The following table brings together 6 crystals of space group P6_3/mmc, with minimum optical phonon frequency, formation energy, mean nearest-neighbour distance and maximum zone-centre phonon frequency without LO shift for each, as calculated with MACE-MPA-0 in the program MACE.

\begin{tabular}{lrrrr}
\hline
crystal & min. optical phonon at Γ (cm⁻¹) & formation energy (eV/atom) & mean nearest-neighbour distance (Å) & max. phonon at Γ, no LO shift (cm⁻¹) \\
\hline
Ba3Ta2PbO9 & -135.22 & -2.85 & 2.188 & 795.85 \\
CoCuSn & 29.23 & 0.13 & 2.558 & 234.71 \\
Pt2Si3 & 38.29 & -0.54 & 2.461 & 325.83 \\
Ti2Zn & 61.83 & -0.12 & 2.655 & 222.85 \\
YAlFe3Si & 68.63 & -0.41 & 2.526 & 391.06 \\
HfP & 72.69 & -1.27 & 2.585 & 352.58 \\
\hline
\end{tabular}

The mean nearest-neighbour distance spans a range from 2.188 Å for Ba3Ta2PbO9 up to 2.655 Å for Ti2Zn. As a rule, crystals with a higher maximum zone-centre phonon frequency without LO shift here have a smaller mean nearest-neighbour distance, though the pattern is not without exceptions. Not every crystal follows suit. Although YAlFe3Si exceeds Pt2Si3 in maximum zone-centre phonon frequency without LO shift, with 391.06 cm⁻¹ against 325.83 cm⁻¹, its mean nearest-neighbour distance of 2.526 Å is larger than that of Pt2Si3, which is 2.461 Å.

A negative number in this table of phonon frequencies does not describe a real vibration at all. It stands for an imaginary frequency, and it shows that the structure is not stable in this arrangement.